### Point defects in crystals that contain lithium: distance to the site's neighbours and change in volume per atom

Here we have 13 point defects in crystals that contain lithium, and for each one the table lists the distance to the site's neighbours and change in volume per atom, which we calculated with SevenNet-0 in SevenNet.

| crystal | crystal structure | defect | mean distance to neighbours (Å) | change in volume (%) |
|---|---|---|---|---|
| Li3N | P6/mmm | O-doped, cell of 32 atoms | 2.1029 | −2.02 |
| Li2NbOsO6 | R-3 | V-doped, cell of 40 atoms | 1.9514 | −1.33 |
| LiNbO3 | R3c | Si-doped, cell of 40 atoms | 1.8435 | −1.18 |
| Li2NbBiO6 | R3 | Ti-doped, cell of 40 atoms | 2.0084 | −1.07 |
| LiPb2BiO6 | R3 | Hf-doped, cell of 30 atoms | 2.1019 | −0.89 |
| LiTaO3 | R3c | V-doped, cell of 70 atoms | 1.9403 | −0.60 |
| Li8TeS3 | Pm-3m | Br-doped, cell of 48 atoms | 2.7332 | −0.02 |
| Na2LiCuSe2 | P-6m2 | 12.5% Cl | 2.4516 | 0.73 |
| LiCrO2 | C2/m | F-doped, cell of 32 atoms | 2.1921 | 1.05 |
| BaLiP | P-62m | 11.1% Se | 3.3628 | 1.81 |
| LiH | I4/mmm | Pb-doped, −1% biaxial strain in the (001) plane, cell of 54 atoms | 2.2413 | 3.06 |
| Li3AlGa2O6 | C2/m | Pb-doped, cell of 48 atoms | 2.4296 | 7.39 |
| LiNbO2 | P6_3/mmc | Si-doped, cell of 32 atoms | 2.6312 | 12.07 |

For change in volume per atom, the two ends are Si-doped LiNbO2 at 12.07 % and O-doped Li3N at −2.02 %. A crystal with a larger change in volume per atom here usually also has a larger distance to the site's neighbours, though it isn't a strict rule. If you compare V-doped LiTaO3 with O-doped Li3N, it goes against the trend. V-doped LiTaO3 has the larger change in volume per atom (−0.60 % against −2.02 %), and still its distance to the site's neighbours (1.9403 Å) is smaller than that of O-doped Li3N (2.1029 Å).